## Comparing net spin moments per atom across crystals that contain oxygen

This table lists the net spin moments per atom of 8 crystals that contain oxygen. The values were calculated with HSE03 in VASP. These calculations start from structures that had already been relaxed with PBEsol. The mean atomic mass column was not calculated. It comes from the formula of each crystal.

| crystal | mean atomic mass (u) | net moment per atom (μB) |
|---|---|---|
| Gd2O3 (P-3m1) | 72.5 | 2.80 |
| TaVO4 (Pmma) | 49.3 | 0.33 |
| KTiSeO (Pmm2) | 45.5 | 0.25 |
| HfTi2TaO8 (Cmmm) | 48.6 | 0.08 |
| HfTi2NbO8 (C2/m) | 41.3 | 0.08 |
| InNi2SbO6 (R3) | 45.0 | 0.00 |
| CuCrO2 (C2/m) | 36.9 | 0.00 |
| FeO (I4/mmm) | 35.9 | 0.00 |

Most crystals with a higher mean atomic mass also show a larger net spin moment per atom. This does not have to hold for every pair. One exception can be seen when HfTi2TaO8 is compared with KTiSeO. HfTi2TaO8 has the higher mean atomic mass, 48.6 u against 45.5 u. But its net spin moment per atom is smaller, 0.08 μB against 0.25 μB.